The table lists mean nearest-neighbour distance, layer spacing and interlayer binding energy for 11 sheets that contain selenium, all calculated with PET-OMat-S+D3(BJ) in UPET.

```
crystal	form	mean nearest-neighbour distance (Å)	layer spacing (Å)	binding energy of the two layers (J/m²)
PtSeS	parallel, Se over Se	2.4446	4.871	0.6131
Bi2Se2S	parallel, Se over Bi	2.8741	9.607	0.3182
InSbTeSe2	parallel, Te over a deeper Se	2.8468	9.482	0.3948
SnSeS	parallel, Se over S	2.6409	6.689	0.1993
BiAsTeSe2	turned 180°, Te over Bi	2.8325	9.685	0.3712
WSeS	turned 180°, S over W	2.4536	6.297	0.5302
Al2TeSe	turned 180°, Se over a hollow	2.5532	8.236	0.2754
PtSe2	parallel, Se over Pt	2.5162	5.431	0.4826
MoSe2	parallel, Se over Mo	2.5272	6.363	0.5226
HfSe2	parallel, Se over a deeper Se	2.6697	6.093	0.3969
WTeSe	turned 180°, Te over W	2.6065	6.663	0.5668
```

Where the layer spacing is larger, the interlayer binding energy tends to be lower. Compare BiAsTeSe2 with SnSeS: BiAsTeSe2 has the larger layer spacing (9.685 Å against 6.689 Å) but the higher interlayer binding energy (0.3712 J/m² against 0.1993 J/m²). The highest interlayer binding energy in the table is that of PtSeS (0.6131 J/m²), the lowest that of SnSeS (0.1993 J/m²). Matching layer spacing does not mean matching interlayer binding energy here. SnSeS (6.689 Å) has an interlayer binding energy of 0.1993 J/m², WTeSe (6.663 Å) one of 0.5668 J/m².